# Calculated bulk modulus, formation energy and mean nearest-neighbour distance across crystals that contain arsenic

Using MACE 0.3.16 with MACE-MPA-0, we calculated the bulk modulus, formation energy and mean nearest-neighbour distance of 9 crystals that contain arsenic, and the results are collected in the table. The mean atomic mass needs no calculation beyond the formula itself.

```
crystal        structure  bulk modulus (GPa)  formation energy (eV/atom)  mean atomic mass (u)  mean nearest-neighbour distance (Å)
Ga7SbAs3N3           R3m                67.6                       -0.08                 62.61                                2.176
Al3B3Bi2SbAs3         Cm                68.5                        0.15                 73.16                                2.254
TiNbAsC           P4/mmm               195.8                       -0.22                 56.93                                2.392
Al2Ga2SbAs2P          Cm                67.2                       -0.35                 62.00                                2.448
AlGa2As3            Imm2                71.1                       -0.40                 65.20                                2.477
Al3Ga4BiAs6        I-4m2                62.4                       -0.31                 72.74                                2.504
AlIn2As3            P3m1                56.3                       -0.29                 80.23                                2.569
Mg3AsP              Cmme                53.0                       -0.48                 35.76                                2.613
In5As4P            I-4m2                55.8                       -0.24                 90.48                                2.655
```

Across the table, mean nearest-neighbour distance mostly falls as bulk modulus increases, so a higher bulk modulus tends to mean a smaller mean nearest-neighbour distance. For TiNbAsC (bulk modulus 195.8 GPa, mean nearest-neighbour distance 2.392 Å) and Ga7SbAs3N3 (bulk modulus 67.6 GPa, mean nearest-neighbour distance 2.176 Å), the tendency fails: the higher bulk modulus belongs to TiNbAsC, yet its mean nearest-neighbour distance is larger. Values of bulk modulus range from 53.0 GPa for Mg3AsP up to 195.8 GPa for TiNbAsC.